## Films that contain arsenic: electron affinity, band gap and ionisation energy

Listed below are 13 films that contain arsenic with their electron affinity, band gap and ionisation energy, as obtained from PBE+D3(BJ) calculations in SIESTA. The geometries are those obtained from an earlier relaxation with PBE.

| crystal | crystal structure | film | electron affinity (eV) | band gap (eV) | ionisation energy (eV) |
|---|---|---|---|---|---|
| Ca4LiGaAs4(010) | Cm | 4.2 Å | 3.0 | 1.2 | 4.21 |
| Ga3AlAs4(010) | Cm | 4.1 Å | 3.4 | 1.8 | 5.22 |
| Al2Ga3As4P(11-20) | R3m | 4.0 Å | 3.5 | 1.9 | 5.38 |
| Al3Ga2As5(100) | I-4m2 | 4.1 Å | 3.5 | 1.9 | 5.40 |
| AlGa2Sb2As(010) | Imm2 | 4.3 Å | 3.6 | 1.2 | 4.79 |
| Ga5Sb2As3(010) | Cm | 8.4 Å | 3.7 | 1.0 | 4.70 |
| AlGa2As2P(11-20) | P3m1 | 8.0 Å | 3.9 | 1.2 | 5.15 |
| In4SbAs3(11-20) | P3m1 | 6.7 Å | 4.0 | 0.9 | 4.95 |
| Al2GaAsP2(010) | Imm2 | 11.8 Å | 4.1 | 1.1 | 5.20 |
| InAs(110) | zinc blende | 17.5 Å | 4.4 | 0.4 | 4.77 |
| Al2Ga3As5(11-20) | R3m | 6.1 Å | 4.7 | 0.3 | 5.05 |
| Al3GaAs3P(11-20) | R3m | 6.0 Å | 4.9 | 0.4 | 5.24 |
| Al4SbAsP2(010) | Cm | 6.1 Å | 4.9 | 0.2 | 5.07 |

- Crystals with a larger electron affinity tend to have a smaller band gap.
- Against this tendency, the band gap of Al2Ga3As4P(11-20) (1.9 eV) is larger than that of Ca4LiGaAs4(010) (1.2 eV), even though the electron affinity of Al2Ga3As4P(11-20) (3.5 eV) is larger than that of Ca4LiGaAs4(010) (3.0 eV).
- The average band gap differs between the 10 crystals that contain gallium (1.2 eV) and the rest of the table (0.5 eV).